Table of density and volume per atom for crystals that contain indium

Calculations with PBEsol in CP2K were carried out for 11 crystals that contain indium, and the resulting density and volume per atom are collected below. The column of mean atomic mass is derived from the chemical formula alone.

```
crystal        structure  mean atomic mass (u)  density (g/cm³)  volume per atom (Å³)
TiInAu2          Heusler                 139.2             13.1                  17.7
RbIn6Ag4           P-6m2                 109.6              7.7                  23.7
In2BiSbTe4          C2/m                 133.8              6.9                  32.3
In2O3                R-3                  55.5              6.7                  13.8
InGeBiTe4          I-4m2                 129.5              6.6                  32.5
GaInO3              C2/m                  46.5              6.6                  11.8
AlGaIn2Sb2As2         Cm                  90.0              5.1                  29.0
AlIn2As3            P3m1                  80.2              4.9                  26.9
Al2Ga2InAs5           Cm                  68.3              4.6                  24.4
Ga2In3P5           I-4m2                  63.9              4.5                  23.5
ScInF6               R-3                  34.2              3.6                  15.6
```

The volume per atom is largest for InGeBiTe4, with 32.5 Å³, and smallest for GaInO3, with 11.8 Å³. The mean atomic mass and the volume per atom tend to rise together, with a higher mean atomic mass usually accompanied by a larger volume per atom. An exception is seen for TiInAu2 and AlGaIn2Sb2As2: TiInAu2 has the higher mean atomic mass of the two (139.2 u against 90.0 u), yet its volume per atom is smaller (17.7 Å³ against 29.0 Å³).